Films with (100) faces compared by surface energy relative to the bulk and H2, band gap and electron affinity

For 6 films with (100) faces, the following table gives the surface energy relative to the bulk and H2, band gap and electron affinity. All values were calculated with LDA, using CP2K.

\begin{tabular}{lrrrrr}
\hline
crystal & crystal structure & film & surface energy against bulk and H2 (J/m²) & band gap (eV) & electron affinity (eV) \\
\hline
Si3Sn(100) & Pmma & 8.0 Å, H-capped & -0.041 & 0.7 & 3.8 \\
SiGe(100) & Iba2 & 10.2 Å, H-capped & 0.030 & 0.2 & 3.7 \\
Si3Ge(100) & Fmm2 & 11.7 Å, H-capped & 0.065 & 0.8 & 3.6 \\
SiGe5(100) & I-4m2 & 8.0 Å, H-capped & 0.145 & 1.2 & 3.0 \\
SiGe4(100) & C2/m & 11.4 Å, H-capped & 0.175 & 1.0 & 3.4 \\
GeSn(100) & Pmma & 6.5 Å, H-capped & 0.194 & 1.1 & 3.3 \\
\hline
\end{tabular}

Looking down the column for electron affinity, we find the largest value for Si3Sn(100) (3.8 eV) and the smallest for SiGe5(100) (3.0 eV). On the whole, the electron affinity is smaller where the band gap is larger, though the tendency is not without exceptions. Not every pair fits, however. For Si3Sn(100) and SiGe(100) the band gap is 0.7 eV and 0.2 eV, and the electron affinity is 3.8 eV and 3.7 eV, so the larger band gap here goes with the larger electron affinity.